Listed are 11 crystals of space group Pmn2_1 with their volume per atom and density, as calculated in the chgnet package with CHGNet 0.3.0. The mean atomic mass was not calculated but followed from the formula.

| crystal | volume per atom (Å³) | mean atomic mass (u) | density (g/cm³) |
|---|---|---|---|
| CoSbS | 17.13 | 70.92 | 6.87 |
| Pt2SiGe | 16.59 | 122.72 | 12.28 |
| NiPtSiGe | 14.59 | 88.62 | 10.08 |
| WSnO5 | 14.59 | 54.65 | 6.22 |
| NiPtSi2 | 13.86 | 77.49 | 9.28 |
| VWO5 | 13.44 | 44.97 | 5.55 |
| CoNiGe2 | 13.44 | 65.72 | 8.12 |
| TiVO4 | 11.69 | 27.13 | 3.85 |
| GeSnO4 | 11.15 | 42.56 | 6.34 |
| MnNF | 10.48 | 29.31 | 4.64 |
| FeCoB2 | 7.87 | 34.10 | 7.19 |

Of the crystals listed, CoSbS had the largest volume per atom, 17.13 Å³, and FeCoB2 the smallest volume per atom, 7.87 Å³. Where the volume per atom was larger, the mean atomic mass was mostly higher too. The comparison of CoSbS with NiPtSiGe ran the other way. With 17.13 Å³ against 14.59 Å³, CoSbS had the larger volume per atom, yet its mean atomic mass of 70.92 u was lower than the 88.62 u of NiPtSiGe. Of the crystals listed, 3 contain silicon. Their mean volume per atom was 15.01 Å³, that of the others 12.47 Å³.